A table of net spin moment per atom, work function and density of states near the Fermi level for films that contain aluminium

I calculated the net spin moment per atom, work function and density of states near the Fermi level of 9 films that contain aluminium with PBEsol, using VASP, and the values are collected below.

```json
[
  {"crystal": "Ti5Al3Rh2(110)", "crystal structure": "–", "film": "10 Å, Rh at the surface", "net moment per atom (μB)": 0.261, "work function (eV)": 4.03, "DOS within 0.2 eV of the Fermi level (states/eV per atom)": 1.0},
  {"crystal": "AlCo(11-20)", "crystal structure": "WC type", "film": "8.1 Å", "net moment per atom (μB)": 0.307, "work function (eV)": 4.19, "DOS within 0.2 eV of the Fermi level (states/eV per atom)": 0.8},
  {"crystal": "Al2Co(11-20)", "crystal structure": "P-3m1", "film": "5.5 Å", "net moment per atom (μB)": 0.273, "work function (eV)": 4.28, "DOS within 0.2 eV of the Fermi level (states/eV per atom)": 0.9},
  {"crystal": "Ti20Al9Ga6(0001)", "crystal structure": "–", "film": "11 Å, Ga at the surface", "net moment per atom (μB)": 0.063, "work function (eV)": 4.33, "DOS within 0.2 eV of the Fermi level (states/eV per atom)": 0.9},
  {"crystal": "AlGaFe3(10-11)", "crystal structure": "R-3m", "film": "12.5 Å", "net moment per atom (μB)": 1.066, "work function (eV)": 4.37, "DOS within 0.2 eV of the Fermi level (states/eV per atom)": 0.8},
  {"crystal": "AlInCo4Cu2(001)", "crystal structure": "–", "film": "8 Å, In at the surface", "net moment per atom (μB)": 0.616, "work function (eV)": 4.39, "DOS within 0.2 eV of the Fermi level (states/eV per atom)": 1.0},
  {"crystal": "Al2CoCu(110)", "crystal structure": "P4/mmm", "film": "8.1 Å", "net moment per atom (μB)": 0.058, "work function (eV)": 4.79, "DOS within 0.2 eV of the Fermi level (states/eV per atom)": 0.5},
  {"crystal": "AlCo2Cu(001)", "crystal structure": "–", "film": "8 Å, Al at the surface", "net moment per atom (μB)": 0.571, "work function (eV)": 4.80, "DOS within 0.2 eV of the Fermi level (states/eV per atom)": 1.0},
  {"crystal": "Al2CoNiCu2(10-10)", "crystal structure": "–", "film": "7 Å, Co at the surface", "net moment per atom (μB)": 0.169, "work function (eV)": 4.88, "DOS within 0.2 eV of the Fermi level (states/eV per atom)": 0.8}
]
```

Knowing the work function of a crystal here says little about its density of states near the Fermi level. With a work function of 4.79 eV for Al2CoCu(110) and 4.80 eV for AlCo2Cu(001), the two are close, yet the density of states near the Fermi level differs clearly: 0.5 states/eV per atom against 1.0 states/eV per atom.